The table summarizes r2SCAN results from the unnamed code for the formation energy, volume per atom and density of 9 crystals that contain germanium. The mean atomic mass is included for reference. It follows from the formula and is not an outcome of the calculations.

| crystal | structure | formation energy (eV/atom) | volume per atom (Å³) | density (g/cm³) | mean atomic mass (u) |
|---|---|---|---|---|---|
| ScZrGa2Ge2 | Amm2 | -0.574 | 17.9 | 6.5 | 70 |
| Cu6GeSn | Pmm2 | 0.035 | 13.2 | 9.0 | 72 |
| Si6Ge2Sn3C | P3 | 0.207 | 21.6 | 4.4 | 57 |
| HfTi2GeO8 | Pmm2 | -2.890 | 11.3 | 5.8 | 40 |
| Hg2GeSnAs4 | I-4 | -0.027 | 26.9 | 6.9 | 112 |
| GeSb | Pmna | 0.335 | 24.2 | 6.7 | 97 |
| LaGaGe | I4_1md | -0.851 | 23.4 | 6.6 | 94 |
| Ge3SeS2 | P-3m1 | -0.146 | 20.5 | 4.9 | 60 |
| Ni2PtSi2Ge | Pmm2 | -0.315 | 13.1 | 9.3 | 74 |

At one end of the range sits Hg2GeSnAs4, with a volume per atom of 26.9 Å³. At the other end is HfTi2GeO8, with 11.3 Å³. Broadly, crystals with a larger volume per atom also tend to have a higher mean atomic mass. Si6Ge2Sn3C does not fit this tendency: its volume per atom is larger than that of Ni2PtSi2Ge (21.6 Å³ against 13.1 Å³), yet its mean atomic mass is lower (57 u against 74 u).